# Calculated density of states near the Fermi level and mean nearest-neighbour distance of films that contain nickel

Calculated values of density of states near the Fermi level and mean nearest-neighbour distance are given for 12 films that contain nickel. All calculations were carried out in VASP at the PBEsol level.

```
crystal,crystal structure,film,DOS within 0.2 eV of the Fermi level (states/eV per atom),mean nearest-neighbour distance (Å)
HfNiSi2(100),Pmn2_1,7.7 Å,0.381,2.41
In3Ni2(0001),–,"11 Å, In at the surface",0.473,2.62
CoNiB2(010),Amm2,4.3 Å,0.638,1.92
FeNiAs2(11-20),–,"7 Å, Fe at the surface",0.755,2.34
NiPdSiGe(100),Pmn2_1,6.7 Å,0.411,2.31
TiNi3(0001),P6_3/mmc,14.4 Å,0.607,2.45
TiTaNi2Si4(100),–,"8 Å, Ta at the surface",0.508,2.38
NiP(010),Pbca,10.3 Å,0.488,2.20
Al3In2Ni5(110),–,"10 Å, In at the surface",0.510,2.45
NiPdSi2(010),–,"12 Å, Pd at the surface",0.456,2.33
ZnGaNi2(110),P4/mmm,4.0 Å,0.685,2.47
Zr2ZnAl2Ni(010),C2/m,7.6 Å,0.909,2.54
```

Among the listed crystals, the density of states near the Fermi level of Zr2ZnAl2Ni(010) is highest and that of HfNiSi2(100) is lowest, with 0.909 states/eV per atom and 0.381 states/eV per atom respectively. The density of states near the Fermi level and the mean nearest-neighbour distance appear to be unrelated for the crystals listed here. The 4 crystals that contain silicon have a mean density of states near the Fermi level of 0.439 states/eV per atom, the remaining ones a mean of 0.633 states/eV per atom.